## Calculated values of minimum optical phonon frequency and shear modulus for a set of crystals of space group C2

We ran MACE-MPA-0 calculations in MACE for 13 crystals of space group C2, and the table shows the resulting minimum optical phonon frequency and shear modulus.

```
crystal     min. optical phonon at Γ (cm⁻¹)  shear modulus (GPa)
In3AgAu                                  33                    7
Zr2GeO6                                  71                    9
KInP2O7                                  34                   13
AuB3O6                                  104                   20
Li2Al2SeS3                               99                   22
Cu4PdSn                                  72                   34
CdSi2SnO7                                47                   60
WSnO5                                    89                   65
Si2CO6                                  133                   68
LuScSi2O7                               117                   70
CoNiCu                                  112                   82
HfTaSi2Ge2                               95                  106
Ti5NbC2N2                               175                  107
```

Crystals with a higher shear modulus tend to have a higher minimum optical phonon frequency as well, though not in every case. An example that goes the other way: the shear modulus of CdSi2SnO7 (60 GPa) is higher than that of AuB3O6 (20 GPa), and still CdSi2SnO7 has a lower minimum optical phonon frequency, 47 cm⁻¹ compared with 104 cm⁻¹. HfTaSi2Ge2 and Si2CO6 also go against the tendency: HfTaSi2Ge2 has the higher shear modulus of the two (106 GPa against 68 GPa), yet its minimum optical phonon frequency is lower (95 cm⁻¹ against 133 cm⁻¹).